A table of films with (010) faces that contain nitrogen with their density of states near the Fermi level and work function

Let us work through a set of 8 films with (010) faces that contain nitrogen. Their density of states near the Fermi level and work function were calculated with Quantum ESPRESSO at the PBE level and are listed below.

| crystal | crystal structure | film | DOS within 0.2 eV of the Fermi level (states/eV per atom) | work function (eV) |
|---|---|---|---|---|
| TaWN2(010) | Pmc2_1 | 5.8 Å | 0.6 | 4.393 |
| TaNbN2(010) | – | 12 Å, N at the surface | 0.4 | 3.866 |
| Zr3TiN2(010) | Amm2 | 15.4 Å | 0.8 | 3.353 |
| Ti5C2N3(010) | Immm | 8.5 Å | 0.3 | 3.325 |
| HfTi3N4(010) | C2/m | 4.6 Å | 0.6 | 3.288 |
| ZrTi5N6(010) | C2/m | 13.7 Å | 0.4 | 3.181 |
| ZrTi3N4(010) | C2/m | 7.7 Å | 0.5 | 2.929 |
| ZrTi2N3(010) | Immm | 4.4 Å | 0.5 | 2.620 |

The density of states near the Fermi level ranges from 0.3 states/eV per atom for Ti5C2N3(010) up to 0.8 states/eV per atom for Zr3TiN2(010). There is no obvious tendency linking density of states near the Fermi level and work function among these crystals.